Calculated maximum zone-centre phonon frequency without LO shift, minimum optical phonon frequency and band gap for crystals of three elements

Below are maximum zone-centre phonon frequency without LO shift, minimum optical phonon frequency and band gap for 9 crystals of three elements. Every value comes from PBEsol calculations done in GPAW 26.7.0.

```
crystal,structure,"max. phonon at Γ, no LO shift (cm⁻¹)",min. optical phonon at Γ (cm⁻¹),band gap (eV)
BaCu2S2,I4/mmm,298,76.49,0.3
Al4SeS3,Pm,482,64.73,1.7
AlNi3C,Pm-3m,670,110.39,0.0
LaAlH6,R-3m,1629,-244.08,2.3
BaHgO2,R-3m,642,76.83,2.5
LiPtSi,half-Heusler,435,260.87,0.0
RuWN,P4/nmm,640,83.53,0.0
OsTeSe,Pmn2_1,268,99.17,0.6
IrMoSi,half-Heusler,297,245.13,0.0
```

A pair worth recording: BaCu2S2 and BaHgO2, nearly matched in minimum optical phonon frequency (76.49 cm⁻¹, 76.83 cm⁻¹) but clearly apart in band gap (0.3 eV, 2.5 eV). As a rule, though with exceptions, the band gap is smaller in crystals whose minimum optical phonon frequency is higher. An exception is BaHgO2 against Al4SeS3. Its minimum optical phonon frequency is higher (76.83 cm⁻¹ against 64.73 cm⁻¹), yet its band gap is larger (2.5 eV against 1.7 eV). In this table, a minus sign on a phonon frequency means that the frequency is imaginary, and with such a mode the structure cannot be stable in its present form.